**Crystals that contain iridium: formation energy, volume per atom, elastic constant C13 and Debye temperature**

The table below lists the formation energy, volume per atom, elastic constant C13 and Debye temperature of 11 crystals that contain iridium, all calculated at the PET-MAD-S 1.6 level with UPET.

| crystal | structure | formation energy (eV/atom) | volume per atom (Å³) | C13 (GPa) | elastic Debye temperature (K) |
|---|---|---|---|---|---|
| Y4Zn2CuIr | R-3m | -0.523 | 21.3 | 47.48 | 265 |
| ScIrSb | P-62m | -0.823 | 19.0 | 98.87 | 246 |
| Ti3In3Ir2 | P-62m | -0.603 | 17.7 | 86.93 | 318 |
| CdIrSi3 | I4mm | -0.125 | 16.2 | 75.94 | 283 |
| PdIrGe | P4/nmm | -0.282 | 15.7 | 149.95 | 249 |
| AgIr2W | P4/mmm | -0.005 | 15.4 | 155.28 | 293 |
| Rh2IrSn | I4/mmm | -0.156 | 15.1 | 173.16 | 340 |
| NbIrRu2 | P4/mmm | -0.370 | 14.6 | 206.53 | 415 |
| CuAgRhIr | P3m1 | 0.142 | 14.3 | 94.12 | 333 |
| CuAgIrRu | P3m1 | 0.167 | 14.2 | 87.90 | 347 |
| Cu2Ir | CdI2 type | 0.064 | 12.7 | 105.83 | 355 |

The volume per atom and the Debye temperature broadly move in opposite directions: where the one is larger, the other is usually lower. Compare Ti3In3Ir2 with PdIrGe. With 17.7 Å³ against 15.7 Å³, Ti3In3Ir2 has a larger volume per atom, yet its Debye temperature of 318 K is higher than the 249 K of PdIrGe. The tendency is also broken by NbIrRu2 and CuAgIrRu. Of the two, NbIrRu2 has the larger volume per atom, 14.6 Å³ as against 14.2 Å³, while its Debye temperature (415 K) is nonetheless higher than that of CuAgIrRu (347 K). At 415 K, the Debye temperature of NbIrRu2 is the highest in the table, whereas that of ScIrSb, at 246 K, is the lowest.